Calculated density and lattice parameter a for crystals with the fcc structure

The table below lists the density and lattice parameter a of 10 crystals with the fcc structure. All values were calculated with PBEsol+D3 in GPAW.

```
crystal	density (g/cm³)	a (Å)
Cu	9.6	3.53
In	7.7	4.63
Ni	9.5	3.45
Sr	2.8	5.89
Ti	5.0	3.99
Al	2.8	3.99
Hf	14.1	4.38
Sb	8.0	4.66
Zn	8.1	3.78
Pb	11.9	4.88
```

Among these crystals the lattice parameter a is largest for Sr and smallest for Ni, with values of 5.89 Å and 3.45 Å. Knowing the lattice parameter a of a crystal here tells one little about its density.